I've put the band gap and minimum optical phonon frequency of 9 crystals of space group I-4m2 that contain tin into the table below. The figures come from PBE calculations run in the unnamed code.

```
crystal,band gap (eV),min. optical phonon at Γ (cm⁻¹)
GeSn2,0.000,41.0
GeSn3C2,0.000,61.2
GaSn,0.000,28.4
SnPb,0.000,25.5
Si4Ge5Sn,0.282,53.0
Si9Sn,0.299,71.0
Si4SnC5,1.141,139.0
Ce2SiSnO8,1.365,82.2
HfSi2SnO8,2.623,142.3
```

On the whole, crystals with a larger band gap also have a higher minimum optical phonon frequency, though not without exceptions. The trend breaks down for Si4Ge5Sn and GeSn3C2. Although Si4Ge5Sn has the larger band gap of the two (0.282 eV and 0.000 eV), its minimum optical phonon frequency is lower than that of GeSn3C2 (53.0 cm⁻¹ and 61.2 cm⁻¹). Split the table into the 5 crystals that contain silicon and the rest, and the mean band gap is 1.142 eV in the first group and 0.000 eV in the second.